Crystals that contain fluorine: calculated volume per atom, density and band gap

The table below lists the volume per atom, density and band gap of 9 crystals that contain fluorine, all calculated with optPBE-vdW in VASP.

| crystal | volume per atom (Å³) | density (g/cm³) | band gap (eV) |
|---|---|---|---|
| H3C8NOF2 (P2_1/c) | 10.331 | 1.8 | 0.96 |
| C11F7 (C2/m) | 12.323 | 2.0 | 2.15 |
| NbF4 (I4/mmm) | 13.700 | 4.1 | 0.00 |
| CaF2 (fluorite) | 13.943 | 3.1 | 7.17 |
| Ca3PbF8 (Pm-3m) | 14.951 | 4.4 | 5.12 |
| CaPbF4 (P4/mmm) | 15.914 | 5.6 | 4.50 |
| CaPb3F8 (Pm-3m) | 16.924 | 6.7 | 4.52 |
| PbF2 (fluorite) | 17.969 | 7.6 | 4.50 |
| HgF (I4/mmm) | 19.812 | 9.2 | 1.56 |

Of all the crystals in the table, HgF has the highest density, 9.2 g/cm³, and H3C8NOF2 the lowest, 1.8 g/cm³. Broadly speaking, the crystals with a higher density are also those with a larger volume per atom, though the link is a tendency rather than a rule. One exception is NbF4 compared with CaF2. Its density of 4.1 g/cm³ exceeds the 3.1 g/cm³ of CaF2, while its volume per atom of 13.700 Å³ is smaller than the 13.943 Å³ of CaF2. Density is the mean atomic mass divided by the volume per atom. With the mass in u and the volume in Å³, multiplying this ratio by 1.6605 gives the density in g/cm³.